Ionisation energy, band gap and electron affinity of films with (001) faces

For 6 films with (001) faces, the ionisation energy, band gap and electron affinity were obtained from PBE+D3(BJ) calculations in GPAW 26.7.0 and are collected in the following table. The atomic positions and cell parameters had been optimized with PBE before these calculations were performed.

```
crystal,crystal structure,film,ionisation energy (eV),band gap (eV),electron affinity (eV)
GeO2(001),P4_2/mnm,8.7 Å,7.03,0.44,6.6
SnO2(001),rutile,9.7 Å,6.25,0.28,6.0
AlInO3(001),C2/m,17.6 Å,6.30,0.87,5.4
Ge3SeO5(001),–,"11 Å, Se at the surface",6.32,1.25,5.1
SiO2(001),rutile,6.7 Å,6.90,2.35,4.6
RbF(001),rock salt,11.5 Å,5.68,4.85,0.8
```

A tendency for the electron affinity to be smaller in crystals whose band gap is larger can be seen in the table. This tendency does not hold for GeO2(001) and SnO2(001). Although GeO2(001) has the larger band gap of the two (0.44 eV against 0.28 eV), its electron affinity, 6.6 eV, is larger than that of SnO2(001), 6.0 eV. The largest electron affinity in the table is found for GeO2(001) (6.6 eV), and the smallest for RbF(001) (0.8 eV).